## Computed values of band gap, ionisation energy and electron affinity across films with (0001) faces that contain oxygen

The following table contains 7 films with (0001) faces that contain oxygen. For each, the band gap, ionisation energy and electron affinity were computed with HSE06 in VASP. The crystal structures used in these calculations had previously been relaxed with PBE.

```
crystal        crystal structure    film  band gap (eV)  ionisation energy (eV)  electron affinity (eV)
Y2O3(0001)                  R-3c   7.6 Å          3.761                     4.9                    1.19
Al2O3(0001)                 R-3c   8.7 Å          6.261                     7.8                    1.55
MgO(0001)               P6_3/mmc   8.5 Å          4.778                     6.7                    1.91
Cu3AgO2(0001)               R-3m  12.3 Å          2.041                     6.2                    4.14
Rh2O3(0001)                 R-3c   9.4 Å          1.903                     6.1                    4.19
SiO2(0001)                P3_221   9.2 Å          5.234                     9.6                    4.39
GeO2(0001)                P3_221   9.6 Å          5.117                     9.6                    4.48
```

The largest band gap in the table belongs to Al2O3(0001) (6.261 eV), the smallest to Rh2O3(0001) (1.903 eV). Crystals with a larger band gap tend to have a higher ionisation energy as well, although the relation is not strict. The tendency does not hold for Al2O3(0001) and GeO2(0001): with 6.261 eV the band gap of Al2O3(0001) is larger than the 5.117 eV of GeO2(0001), while the ionisation energy of Al2O3(0001), 7.8 eV, is lower than that of GeO2(0001), 9.6 eV.